Listed are 10 point defects in crystals that contain oxygen with their maximum shift of a host atom and outward shift of the neighbours, as calculated with SevenNet-0 in SevenNet.

```
crystal    crystal structure                                             defect  max. shift of a host atom (Å)  mean outward shift of neighbours (Å)
MgZnO2                  R-3m                Zn-on-Mg antisite, cell of 28 atoms                          0.033                                  0.03
ScZrTaO6              P4_2nm                Sc-on-Zr antisite, cell of 36 atoms                          0.065                                  0.01
ZrHfO4                    Pc          O vacancy (site 4 of 4), cell of 23 atoms                          0.115                                  0.03
NbVO5                     Cm                 Nb-on-V antisite, cell of 28 atoms                          0.185                                  0.10
LaAlO3                  R-3c                       La vacancy, cell of 39 atoms                          0.214                                  0.10
LaGaO3                  Imma                       La vacancy, cell of 29 atoms                          0.324                                  0.29
LaFeBi2O6                 R3  Fe-on-Bi antisite (site 1 of 2), cell of 30 atoms                          0.449                                 -0.27
Li3CrO4               Pmn2_1          O vacancy (site 3 of 3), cell of 31 atoms                          0.566                                  0.20
CaWO4                 I4_1/a                       Ca vacancy, cell of 23 atoms                          0.621                                  0.22
HfTiSi2O8              I-4m2         Si vacancy (site 1 of 2), cell of 35 atoms                          1.136                                  0.32
```

Crystals with a larger outward shift of the neighbours mostly have a larger maximum shift of a host atom. The Nb-on-V antisite in NbVO5 departs from this. Its outward shift of the neighbours is larger than that of the Fe-on-Bi antisite in LaFeBi2O6 (0.10 Å against -0.27 Å), yet its maximum shift of a host atom is smaller (0.185 Å against 0.449 Å). The outward shift of the neighbours is larger for the La vacancy in LaGaO3 (0.29 Å) than for the O vacancy in Li3CrO4 (0.20 Å), but the maximum shift of a host atom is smaller for the La vacancy in LaGaO3 (0.324 Å) than for the O vacancy in Li3CrO4 (0.566 Å), so this pair is another exception. The Si vacancy in HfTiSi2O8 has the largest maximum shift of a host atom in the table, 1.136 Å. The smallest maximum shift of a host atom, 0.033 Å, belongs to the Zn-on-Mg antisite in MgZnO2.